**Computed formation energy and volume per atom for a set of crystals that contain zinc**

Listed below are the formation energy and volume per atom of 17 crystals that contain zinc, as obtained from calculations at the PET-OMat-S level with UPET 0.3.1. Unlike the other columns, the mean atomic mass is not a result of the calculations but is obtained from the formula of each crystal.

\begin{tabular}{lrrr}
\hline
crystal & formation energy (eV/atom) & volume per atom (Å³) & mean atomic mass (u) \\
\hline
MgZn3Si2Ge2N8 (P1) & -0.637 & 11.213 & 33.37 \\
ZnSiCS (R3m) & -0.163 & 14.236 & 34.38 \\
MgZn2S3 (Cc) & -1.012 & 21.151 & 41.87 \\
Zn2NiCuS8 (P-1) & -0.265 & 16.813 & 42.46 \\
ZnCuS2 (P-4m2) & -0.455 & 18.918 & 48.26 \\
ZnAl3Co12 (P4/mmm) & -0.115 & 11.435 & 53.35 \\
V3Zn (Cu3Au type) & 0.061 & 13.590 & 54.55 \\
Zn2SeS (Cm) & -0.753 & 21.889 & 60.45 \\
Zn2CdP2 (P-42m) & 0.050 & 20.649 & 61.02 \\
LaTaZn2N4 (I-4m2) & -0.522 & 13.479 & 63.33 \\
Mn2ZnCd (P4/mmm) & 0.164 & 15.499 & 71.92 \\
MgZn5Sb4 (P-42m) & 0.058 & 26.738 & 83.82 \\
NaZn2AlTe4 (I-42m) & -0.542 & 32.255 & 86.39 \\
MnZn2NiTe4 (Pmm2) & -0.233 & 28.179 & 94.35 \\
Zn3Pb5SeS7 (P3m1) & -0.497 & 29.190 & 95.97 \\
ZnCd2Te2Se (P3m1) & -0.506 & 31.895 & 104.06 \\
LiLu2ZnIn2 (P-6m2) & -0.344 & 22.144 & 108.65 \\
\hline
\end{tabular}

Among the crystals in the table, NaZn2AlTe4 has the largest volume per atom, at 32.255 Å³, and MgZn3Si2Ge2N8 has the smallest volume per atom, at 11.213 Å³. For most pairs of crystals in the table, the one with the larger volume per atom also has the higher mean atomic mass. An exception is MgZn2S3. Its volume per atom (21.151 Å³) is larger than that of LaTaZn2N4 (13.479 Å³), yet its mean atomic mass, 41.87 u, is lower than the 63.33 u of LaTaZn2N4. Another departure is seen for NaZn2AlTe4 relative to LiLu2ZnIn2, where a larger volume per atom of 32.255 Å³, against 22.144 Å³, is accompanied by a mean atomic mass that is lower (86.39 u as opposed to 108.65 u for LiLu2ZnIn2). The mean volume per atom is 30.776 Å³ for the 3 entries that contain tellurium and 18.353 Å³ for all other entries. A comparison of Zn2SeS and LiLu2ZnIn2 shows that a nearly equal volume per atom (21.889 Å³, 22.144 Å³) can go with a clearly different mean atomic mass (60.45 u, 108.65 u).